### Computed mean nearest-neighbour distance and density of crystals of space group Fdd2

We calculate the mean nearest-neighbour distance and density of 12 crystals of space group Fdd2 with PBEsol in Quantum ESPRESSO and collect the values in the table below.

| crystal | mean nearest-neighbour distance (Å) | density (g/cm³) |
|---|---|---|
| VGaGe | 2.5410 | 7.5 |
| Bi2O3 | 2.2168 | 9.5 |
| TiWSn4 | 2.8080 | 9.4 |
| Au2S3 | 2.3492 | 8.1 |
| TiSiGe | 2.5675 | 5.6 |
| ZrHfN2 | 2.2502 | 10.7 |
| Au2Se3 | 2.4859 | 9.3 |
| TaNb2P3 | 2.5139 | 8.2 |
| VAlGe | 2.5535 | 5.9 |
| TiAl4W | 2.6365 | 5.1 |
| P2S5 | 2.0010 | 2.1 |
| VGeSn | 2.6625 | 7.9 |

Across these crystals, the density does not follow the mean nearest-neighbour distance in any clear way. The mean nearest-neighbour distance ranges from 2.0010 Å for P2S5 to 2.8080 Å for TiWSn4.